# Crystals of two elements: calculated degree of spin polarisation near the Fermi level and Fermi velocity

Here we look at 16 crystals of two elements. Their degree of spin polarisation near the Fermi level and Fermi velocity, as listed below, are results of calculations with PBEsol, performed in FLEUR. Before these calculations were made, the structures were relaxed with r2SCAN. The mean atomic mass given in the table is not a result of the calculations. It follows directly from the chemical formula.

```json
[
  {"crystal": "TiCu3 (Cu3Au type)", "degree of spin polarisation (%)": 25.8, "mean Fermi velocity (×10⁵ m/s)": 2.26, "mean atomic mass (u)": 59.63},
  {"crystal": "GaFe3 (Cu3Au type)", "degree of spin polarisation (%)": 22.2, "mean Fermi velocity (×10⁵ m/s)": 2.63, "mean atomic mass (u)": 59.31},
  {"crystal": "Mn3Ga (Cu3Au type)", "degree of spin polarisation (%)": 1.4, "mean Fermi velocity (×10⁵ m/s)": 2.00, "mean atomic mass (u)": 58.63},
  {"crystal": "MnPt (P4/mmm)", "degree of spin polarisation (%)": 25.7, "mean Fermi velocity (×10⁵ m/s)": 6.03, "mean atomic mass (u)": 125.01},
  {"crystal": "TaCo (WC type)", "degree of spin polarisation (%)": 19.6, "mean Fermi velocity (×10⁵ m/s)": 2.67, "mean atomic mass (u)": 119.94},
  {"crystal": "CrRh3 (Cu3Au type)", "degree of spin polarisation (%)": 37.8, "mean Fermi velocity (×10⁵ m/s)": 4.76, "mean atomic mass (u)": 90.18},
  {"crystal": "Mn3Pb (Cu3Au type)", "degree of spin polarisation (%)": 42.4, "mean Fermi velocity (×10⁵ m/s)": 2.33, "mean atomic mass (u)": 93.00},
  {"crystal": "Ni3Pt (Cu3Au type)", "degree of spin polarisation (%)": 64.1, "mean Fermi velocity (×10⁵ m/s)": 2.55, "mean atomic mass (u)": 92.79},
  {"crystal": "CoNi3 (Cu3Au type)", "degree of spin polarisation (%)": 79.2, "mean Fermi velocity (×10⁵ m/s)": 2.19, "mean atomic mass (u)": 58.75},
  {"crystal": "CoO (rock salt)", "degree of spin polarisation (%)": 77.3, "mean Fermi velocity (×10⁵ m/s)": 1.16, "mean atomic mass (u)": 37.47},
  {"crystal": "TiN (WC type)", "degree of spin polarisation (%)": 24.3, "mean Fermi velocity (×10⁵ m/s)": 2.62, "mean atomic mass (u)": 30.94},
  {"crystal": "NiO (rock salt)", "degree of spin polarisation (%)": 10.1, "mean Fermi velocity (×10⁵ m/s)": 3.22, "mean atomic mass (u)": 37.35},
  {"crystal": "FeO (rock salt)", "degree of spin polarisation (%)": 97.9, "mean Fermi velocity (×10⁵ m/s)": 3.16, "mean atomic mass (u)": 35.92},
  {"crystal": "Mn3Si (Cu3Au type)", "degree of spin polarisation (%)": 25.3, "mean Fermi velocity (×10⁵ m/s)": 1.58, "mean atomic mass (u)": 48.22},
  {"crystal": "NbCo (WC type)", "degree of spin polarisation (%)": 18.5, "mean Fermi velocity (×10⁵ m/s)": 3.01, "mean atomic mass (u)": 75.92},
  {"crystal": "MnFe (CsCl type)", "degree of spin polarisation (%)": 40.1, "mean Fermi velocity (×10⁵ m/s)": 2.67, "mean atomic mass (u)": 55.39}
]
```

We find no clear connection between degree of spin polarisation near the Fermi level and Fermi velocity among these crystals. The 3 crystals that contain oxygen have a mean degree of spin polarisation near the Fermi level of 61.8 %, while the others have a mean of 32.8 %.

Among these crystals, the degree of spin polarisation near the Fermi level is highest for FeO and lowest for Mn3Ga, with values of 97.9 % and 1.4 % respectively. For TiCu3 the degree of spin polarisation near the Fermi level is 25.8 % and for MnPt it is 25.7 %, almost the same value. The Fermi velocity, on the other hand, is 2.26 ×10⁵ m/s for TiCu3 and 6.03 ×10⁵ m/s for MnPt.